Calculated values of lattice parameter c, elastic constant C12, Grüneisen parameter and elastic constant C33 for crystals of the WC type

This table collects calculated values of lattice parameter c, elastic constant C12, Grüneisen parameter and elastic constant C33 for 17 crystals of the WC type. The calculations used PET-OMAD-S as implemented in UPET 0.3.1.

\begin{tabular}{lrrrr}
\hline
crystal & c (Å) & C12 (GPa) & Grüneisen parameter at 300 K & C33 (GPa) \\
\hline
LiMg & 4.993 & 26.23 & 1.083 & 46.69 \\
IrRu & 4.312 & 187.47 & 2.442 & 652.32 \\
MgPt & 4.161 & 102.30 & 1.788 & 201.84 \\
YTe & 3.976 & 29.60 & 1.375 & 140.73 \\
ZrTe & 3.857 & 52.17 & 1.551 & 210.46 \\
ZrSe & 3.605 & 65.16 & 1.505 & 241.62 \\
WSi & 3.550 & 144.44 & 2.676 & 410.47 \\
NbAs & 3.492 & 88.55 & 1.677 & 318.28 \\
ZrS & 3.427 & 76.30 & 1.447 & 289.03 \\
HfS & 3.409 & 89.35 & 1.490 & 322.58 \\
TiSe & 3.364 & 60.07 & 1.579 & 277.25 \\
NbP & 3.353 & 107.50 & 1.619 & 355.54 \\
TaP & 3.335 & 118.54 & 1.525 & 405.12 \\
MoP & 3.202 & 126.32 & 1.621 & 427.37 \\
TiS & 3.184 & 66.08 & 1.486 & 338.78 \\
TaC & 2.860 & 149.70 & 1.826 & 616.53 \\
MoC & 2.806 & 168.37 & 1.506 & 760.87 \\
\hline
\end{tabular}

Of all crystals in the table, WSi has the largest Grüneisen parameter, at 2.676. The smallest Grüneisen parameter belongs to LiMg, at 1.083. As a rule, a larger Grüneisen parameter goes with a higher elastic constant C12, though the rule need not hold for every pair.

The tendency does not hold for MgPt and MoC. Although the Grüneisen parameter is larger for MgPt, at 1.788 compared with 1.506, its elastic constant C12 of 102.30 GPa is lower than the 168.37 GPa of MoC. A further exception appears when TiSe is compared with HfS. Here TiSe shows the larger Grüneisen parameter (1.579 against 1.490). Yet its elastic constant C12 of 60.07 GPa is lower than the 89.35 GPa found for HfS. Down the group, the Grüneisen parameter increases without interruption: ZrS 1.447, ZrSe 1.505, ZrTe 1.551.